## Crystals of three elements: minimum direct gap and formation energy

For 13 crystals of three elements, the table gives the minimum direct gap and formation energy that GPAW yields at the PBE level. The column for mean atomic mass follows directly from each formula and involves no calculation of the crystal.

```
crystal                    minimum direct gap (eV)  formation energy (eV/atom)  mean atomic mass (u)
YAlO3 (Imma)                                  4.43                     -3.2675                 32.78
Y2SiO5 (Cmcm)                                 3.84                     -3.0598                 35.74
TaAlO4 (Pbcn)                                 3.35                     -2.8787                 45.32
CsNa2S3 (Amm2)                                1.73                     -0.8129                 45.84
ZnSnO3 (Pnma)                                 1.10                     -1.4694                 46.42
HfTiO4 (P-42_1m)                              2.44                     -3.1984                 48.39
Ge3Sn3N8 (P-6)                                0.57                      0.2100                 49.01
HfMoO5 (Pm)                                   0.96                     -2.4579                 50.63
LiBiO3 (R3c)                                  0.84                     -1.2136                 52.78
Sr2PdO3 (Immm)                                0.50                     -2.0221                 54.94
AlIn5P6 (Pm)                                  0.77                     -0.3102                 65.58
AgBiS2 (R-3m)                                 1.20                     -0.2329                 95.24
CsPbI3 (cubic perovskite)                     1.44                     -1.1413                144.16
```

A larger minimum direct gap tends to go with a lower mean atomic mass in this set. An exception is CsPbI3, whose minimum direct gap of 1.44 eV is larger than that of Ge3Sn3N8 (0.57 eV), while its mean atomic mass, 144.16 u, is higher than that of Ge3Sn3N8, 49.01 u. The minimum direct gap reaches its maximum for YAlO3 (4.43 eV) and its minimum for Sr2PdO3 (0.50 eV).